Calculations with PBE+D3(BJ) in the unnamed plane-wave code give the effective hole mass and mean nearest-neighbour distance listed below for 14 sheets that contain tellurium.

| crystal | form | hole mass (mₑ) | mean nearest-neighbour distance (Å) |
|---|---|---|---|
| GaInTeSe | 2 layers | 1.692 | 2.638 |
| In2TeSe | 2 layers | 1.641 | 2.754 |
| Mo3TeSeS4 | 2 layers | 1.516 | 2.445 |
| MoTeSe | single layer | 0.872 | 2.607 |
| Bi2Sb2Te5Se | 3 layers | 0.753 | 3.030 |
| Bi3SbTe5Se | 3 layers | 0.628 | 3.003 |
| BiSbTe3 | 3 layers | 0.365 | 3.058 |
| Bi2Te3 | 2 layers | 0.282 | 3.097 |
| GaTeCl | 2 layers | 0.282 | 2.351 |
| In4TeSe2S | single layer | 0.251 | 2.644 |
| GaInTe2 | single layer | 0.247 | 2.696 |
| ZrGeTe4 | 2 layers | 0.245 | 2.743 |
| Ga3TlGe4Te4 | single layer | 0.214 | 2.547 |
| Ga2TeSe | 2 layers | 0.214 | 2.512 |

Within this table, the mean nearest-neighbour distance and the effective hole mass appear to be unrelated. For In2TeSe and ZrGeTe4, the mean nearest-neighbour distance is nearly equal (2.754 Å and 2.743 Å), while the effective hole mass differs markedly (1.641 mₑ and 0.245 mₑ).